**Crystals that contain cobalt: longitudinal speed of sound, Poisson's ratio and volume per atom**

We report calculated longitudinal speed of sound, Poisson's ratio and volume per atom for 7 crystals that contain cobalt. Calculations used PET-OMat-S in UPET.

```
crystal           longitudinal speed of sound (km/s)  Poisson's ratio  volume per atom (Å³)
MnCoB4 (Pmm2)                                   9.36           0.2529                   7.7
Al6Co2Ni3Cu (Cm)                                6.39           0.3128                  12.1
CoIr (Pm)                                       4.95           0.2294                  12.9
Co3Cu3Sb2 (Amm2)                                4.47           0.3295                  13.6
ZrCo2WO8 (Amm2)                                 3.95           0.2817                  13.7
Ga4Co6Ge3Sn (C2)                                4.86           0.3218                  13.9
CoCu4Ag3 (Pmm2)                                 4.07           0.3780                  14.0
```

The Poisson's ratio ranges from 0.2294 for CoIr to 0.3780 for CoCu4Ag3. A larger volume per atom is mostly accompanied by a higher Poisson's ratio. CoIr deviates from this trend: its volume per atom (12.9 Å³) exceeds that of MnCoB4 (7.7 Å³), yet its Poisson's ratio (0.2294) is lower than that of MnCoB4 (0.2529). Mean Poisson's ratio: 0.3401 for the 3 crystals that contain copper, 0.2714 for the rest.